The table below gives the density and lattice parameter a of 14 crystals of space group P-3m1 that contain nitrogen, which I calculated with PBE in SIESTA 5.4.2. Unlike the other columns, the mean atomic mass is fixed by the formula.

| crystal | density (g/cm³) | a (Å) | mean atomic mass (u) |
|---|---|---|---|
| Hf2CN | 12.9 | 3.204 | 95.75 |
| Hf5TiC2N4 | 12.0 | 3.219 | 85.03 |
| WMo2N3 | 11.4 | 2.862 | 69.63 |
| ZrHf2C2N | 10.7 | 3.284 | 81.04 |
| TaRu3N4 | 10.3 | 2.988 | 67.52 |
| Zr2HfN3 | 9.3 | 3.237 | 67.16 |
| VMo3N4 | 8.3 | 2.849 | 49.35 |
| Hf2Ti4CN | 7.8 | 3.058 | 71.81 |
| Zr2NbN3 | 7.5 | 3.222 | 52.90 |
| HfTi3AlN3 | 6.7 | 3.050 | 48.89 |
| Mg2PbN2 | 6.2 | 3.654 | 56.76 |
| YSc2N3 | 4.8 | 3.292 | 36.81 |
| Mg2ZnN2 | 4.0 | 3.501 | 28.40 |
| CaMg2N2 | 2.8 | 3.575 | 23.34 |

On the whole, the density rises with the mean atomic mass, though not for every pair. The tendency does not hold for Hf2Ti4CN and TaRu3N4. Although Hf2Ti4CN has the higher mean atomic mass, 71.81 u compared with 67.52 u, its density of 7.8 g/cm³ is lower than the 10.3 g/cm³ of TaRu3N4. Density depends only on the mean atomic mass and the volume per atom. Hf2Ti4CN has the heavier atoms, but each takes up 15.2 Å³ against 10.9 Å³ in TaRu3N4, and that is enough to make Hf2Ti4CN the less dense crystal. The density ranges from 2.8 g/cm³ for CaMg2N2 to 12.9 g/cm³ for Hf2CN. Averaged over the 3 crystals that contain magnesium, the density is 4.3 g/cm³. For the rest it is 9.2 g/cm³. I expect the volumes from PBE to be slightly too large and the densities therefore slightly too low.